## Values of elastic constant C12, elastic constant C11 and Poisson's ratio for crystals of space group P-43m

Listed below are 17 crystals of space group P-43m with their elastic constant C12, elastic constant C11 and Poisson's ratio. All values were computed with GFN1-xTB using tblite 0.8.0.

| crystal | C12 (GPa) | C11 (GPa) | Poisson's ratio |
|---|---|---|---|
| GeC7 | 228 | 694 | 0.206 |
| Ge3C5 | 139 | 367 | 0.229 |
| B4P3N | 110 | 366 | 0.179 |
| B4SbP3 | 90 | 267 | 0.193 |
| AlB3P4 | 82 | 207 | 0.243 |
| TaSi3Ge4 | 69 | 96 | 0.388 |
| Ge7C | 63 | 125 | 0.310 |
| Si5Sn3 | 59 | 100 | 0.342 |
| Si3Ge5 | 56 | 111 | 0.284 |
| Ge5Sn3 | 55 | 92 | 0.340 |
| In4SbP3 | 54 | 79 | 0.387 |
| In4AsP3 | 54 | 84 | 0.347 |
| Ge7Sn | 54 | 101 | 0.311 |
| Ge3Sn5 | 54 | 83 | 0.354 |
| Ga3InAs4 | 50 | 84 | 0.328 |
| Al3GaP4 | 41 | 92 | 0.259 |
| Ag3AuCl4 | 41 | 48 | 0.440 |

Of the crystals listed, Ag3AuCl4 has the highest Poisson's ratio (0.440) and B4P3N the lowest (0.179). A higher elastic constant C11 mostly goes with a lower Poisson's ratio in these crystals. An exception is TaSi3Ge4: its elastic constant C11 is higher than that of Ga3InAs4 (96 GPa against 84 GPa), yet its Poisson's ratio is higher (0.388 against 0.328).